### A table of crystals of two elements with their density of states near the Fermi level and Fermi velocity

We consider 15 crystals of two elements. Their density of states near the Fermi level and Fermi velocity, given in the table, are results of PBE calculations carried out in FLEUR. The crystal structures used here had previously been relaxed with PBEsol. The mean atomic mass is given for reference. It is determined by the formula rather than by the calculations.

| crystal | mean atomic mass (u) | DOS within 0.2 eV of the Fermi level (states/eV per atom) | mean Fermi velocity (×10⁵ m/s) |
|---|---|---|---|
| ZrC (rock salt) | 52 | 0.151 | 5.64 |
| InCd2 (I4/mmm) | 113 | 0.356 | 12.07 |
| Al2Cu (I4/mmm) | 39 | 0.365 | 11.39 |
| Ni2Si (I4/mmm) | 48 | 0.404 | 6.51 |
| AlIn3 (I4/mmm) | 93 | 0.406 | 12.27 |
| NaPb (P4/mmm) | 115 | 0.458 | 10.47 |
| InSe (rock salt) | 97 | 0.485 | 8.61 |
| WMo (P2_1/m) | 140 | 0.515 | 7.39 |
| RuSi (WC type) | 65 | 0.578 | 6.49 |
| TiSe (NiAs type) | 63 | 0.579 | 2.68 |
| InIr (CsCl type) | 154 | 0.591 | 3.19 |
| AgW3 (Cmmm) | 165 | 0.617 | 5.36 |
| ZrNi (Cmcm) | 75 | 0.680 | 3.15 |
| TiMo2 (I4/mmm) | 80 | 0.761 | 4.99 |
| TiW (P2_1/m) | 116 | 1.184 | 3.36 |

A higher density of states near the Fermi level is generally accompanied by a lower Fermi velocity in this table. The tendency does not hold in every case. Compare NaPb and ZrC: the former has the higher density of states near the Fermi level (0.458 states/eV per atom against 0.151 states/eV per atom), but its Fermi velocity is higher (10.47 ×10⁵ m/s against 5.64 ×10⁵ m/s). The highest Fermi velocity in the table belongs to AlIn3 (12.27 ×10⁵ m/s), the lowest to TiSe (2.68 ×10⁵ m/s).